We start from 9 crystals of space group P4mm that contain oxygen. For each of them the table gives the band gap, formation energy, effective electron mass and lattice parameter a, calculated at the PBE level with SIESTA.

```
crystal    band gap (eV)  formation energy (eV/atom)  electron mass (mₑ)  a (Å)
ZrTiSn2O6           1.18                       -2.41               0.991   3.96
CaZrO3              3.45                       -3.36               0.684   4.06
SrZr2PbO6           2.98                       -2.96               0.513   4.17
CaZr2PbO6           2.88                       -2.91               0.498   4.13
SrHf2PbO6           3.05                       -3.02               0.493   4.15
KNbSO2              1.58                       -2.15               0.487   3.86
ZrSnPb2O6           1.93                       -1.94               0.441   4.19
ZrHfPb2O6           2.27                       -2.57               0.316   4.17
SrSn2PbO6           0.43                       -1.72               0.186   4.15
```

In most cases, the crystal with the larger band gap has the lower formation energy. ZrSnPb2O6 and ZrTiSn2O6 go against this. The band gap is larger for ZrSnPb2O6 (1.93 eV) than for ZrTiSn2O6 (1.18 eV), whereas the formation energy of ZrSnPb2O6, -1.94 eV/atom, is higher than that of ZrTiSn2O6, -2.41 eV/atom. Of the crystals in the table, SrSn2PbO6 has the highest formation energy, -1.72 eV/atom, and CaZrO3 has the lowest, -3.36 eV/atom.